### Computed volume per atom and density of crystals that contain copper

Calculated with PBEsol in GPAW, the volume per atom and density of 8 crystals that contain copper are collected in the table below. Mean atomic masses in the table follow from the formulas and are not results of the calculations.

| crystal | volume per atom (Å³) | mean atomic mass (u) | density (g/cm³) |
|---|---|---|---|
| Cu2Ge (P4/nmm) | 13.5 | 66.6 | 8.21 |
| Al5Cu4Ag3 (Cmm2) | 14.9 | 59.4 | 6.61 |
| CdCu (CsCl type) | 15.3 | 88.0 | 9.54 |
| CuSnPF (P4/mmm) | 16.9 | 58.1 | 5.70 |
| Cu4Au3PdSn4 (Amm2) | 17.4 | 118.9 | 11.34 |
| In2Cu (I4/mcm) | 19.0 | 97.7 | 8.52 |
| LiCuBi (half-Heusler) | 20.5 | 93.2 | 7.55 |
| CuAu2Sn3 (C2/m) | 21.1 | 135.6 | 10.65 |

Mean atomic mass and volume per atom tend to rise together here: a larger volume per atom mostly comes with a higher mean atomic mass. One exception is CuSnPF: its volume per atom is larger than that of Cu2Ge (16.9 Å³ against 13.5 Å³), yet its mean atomic mass is lower (58.1 u against 66.6 u). With 21.1 Å³, CuAu2Sn3 has the largest volume per atom listed, while Cu2Ge has the smallest at 13.5 Å³.